For 6 crystals of three elements, we calculated the formation energy and net spin moment per atom with r2SCAN as implemented in VASP 6.6.1. The mean atomic mass follows from the formula alone and does not come from the calculations.

| crystal | mean atomic mass (u) | formation energy (eV/atom) | net moment per atom (μB) |
|---|---|---|---|
| BaMnO3 (P6_3/mmc) | 48 | -2.62 | 0.60 |
| FeCo8Ni3 (P-31m) | 59 | -0.02 | 1.60 |
| TaAlCo2 (Heusler) | 81 | -0.52 | 0.50 |
| MnNiF6 (R-3) | 28 | -2.53 | 0.62 |
| Mn3TeO6 (R-3) | 39 | -1.75 | 1.50 |
| Ta2NiO6 (P4_2/mnm) | 57 | -2.72 | 0.22 |

On the whole, the net spin moment per atom and the formation energy rise together, with a larger net spin moment per atom mostly matching a higher formation energy. MnNiF6 and TaAlCo2 run against this tendency. MnNiF6 has the larger net spin moment per atom of the two (0.62 μB against 0.50 μB), yet its formation energy is lower (-2.53 eV/atom against -0.52 eV/atom). Of all crystals listed, FeCo8Ni3 has the largest net spin moment per atom (1.60 μB), while Ta2NiO6 has the smallest net spin moment per atom (0.22 μB).